Lattice parameter a and effective electron mass of crystals of space group Pna2_1

The table below lists 8 crystals of space group Pna2_1 with their lattice parameter a and effective electron mass, all calculated with LDA in VASP.

```
crystal   a (Å)  electron mass (mₑ)
MgGeN2   5.4598                0.26
ZnSiN2   5.2066                0.36
MgSiAs2  6.7998                0.37
MgSiN2   5.2456                0.38
MoO3     5.4475                0.46
ScInN2   6.0700                0.50
MgSiP2   6.5194                0.52
ScBN2    4.8293                0.90
```

If we compare the effective electron mass with the lattice parameter a, no consistent pattern appears for these crystals. The 5 crystals that contain nitrogen have a mean lattice parameter a of 5.3623 Å, while the others have a mean of 6.2556 Å.